### Poisson's ratio and entropy at 298 K of crystals that contain titanium

The table below lists the Poisson's ratio and entropy at 298 K of 10 crystals that contain titanium, as calculated with PET-OMAD-S in UPET.

```
crystal    structure  Poisson's ratio  entropy at 298 K (J/(K·mol of atoms))
LuTiH4        P4/mmm             0.26                                  11.41
TiVC2         P4/mmm             0.22                                  13.65
ScTiN2        P4/mmm             0.20                                  14.14
TiN      zinc blende             0.34                                  16.21
TiBeSi      P6_3/mmc             0.24                                  16.91
Ti3PbB         Pm-3m             0.26                                  27.06
TiMo            Cmmm             0.39                                  30.27
Ti2Ag         I4/mmm             0.36                                  32.66
TiNbRu6       P4/mmm             0.32                                  33.15
TiInAg2      Heusler             0.40                                  41.49
```

The Poisson's ratio ranges from 0.20 for ScTiN2 to 0.40 for TiInAg2. Crystals with a higher entropy at 298 K tend, on the whole, to have a higher Poisson's ratio as well. One departure from this pattern concerns ScTiN2 and LuTiH4. The entropy at 298 K of ScTiN2 is higher (14.14 J/(K·mol of atoms) against 11.41 J/(K·mol of atoms)), while its Poisson's ratio is lower (0.20 against 0.26).